### Computed minimum direct gaps across crystals that contain arsenic

Calculations with vdW-DF in SIESTA give the minimum direct gaps shown here. The set holds 8 crystals that contain arsenic. Each crystal structure was first relaxed with PBE, then used in these calculations. One column is different. The mean atomic mass comes from the formula, not from the calculations. A caution: some of these crystals exist only on paper. Calculations of this kind do not show which ones can be made.

```
crystal     structure  mean atomic mass (u)  minimum direct gap (eV)
AlGa4As5           Cm                  68.0                    0.514
Ga2AsP             Cm                  61.3                    0.857
PbSbAsO6         P312                  55.5                    2.460
Al2AsP             Cm                  40.0                    2.018
Li2BiAsF12        P-1                  32.9                    2.587
Al5Ga2AsN8      P-42m                  28.8                    1.177
Li3As           Fm-3m                  23.9                    2.410
Li2AsH2Cl        Pmm2                  21.0                    0.565
```

Of all the crystals here, Li2BiAsF12 has the largest minimum direct gap. Its value is 2.587 eV. The smallest minimum direct gap is that of AlGa4As5, 0.514 eV. Compare minimum direct gap with mean atomic mass. No clear pattern emerges in this table.